# Maximum atomic spin moments of crystals that contain palladium

Calculations with r2SCAN, performed in VASP 6.6.1, provide the maximum atomic spin moments of the 8 crystals that contain palladium tabulated below. The crystal structures had been relaxed with PBE+U beforehand. Unlike the other columns, the mean atomic mass is derived from the formula alone and not from the calculations.

```
crystal            mean atomic mass (u)  max. spin moment of an atom (μB)
RbFePdF5 (Imma)                   42.84                              3.81
MnPdBi2O6 (C2/c)                  67.53                              4.20
KNiPdF5 (Imma)                    37.40                              1.74
CrPdAsO4 (C2/c)                   42.48                              3.69
CrPd2O4 (spinel)                  46.98                              3.22
ZnCr4PdO8 (F-43m)                 36.27                              2.88
VAgPdF6 (P31c)                    42.14                              1.69
Rb3MnPdO4 (Cmcm)                  53.53                              3.61
```

The crystals MnPdBi2O6 and VAgPdF6 mark the two ends of the range in maximum atomic spin moment, with 4.20 μB and 1.69 μB, respectively. Crystals with a larger maximum atomic spin moment tend to have a higher mean atomic mass as well, although the relation is not strict.

The trend does not hold for all pairs. The maximum atomic spin moment of RbFePdF5 is larger than that of Rb3MnPdO4 (3.81 μB against 3.61 μB), but its mean atomic mass is lower (42.84 u against 53.53 u). For the rest of the table the mean maximum atomic spin moment is 2.41 μB, whereas for the 5 crystals that contain oxygen it is 3.52 μB.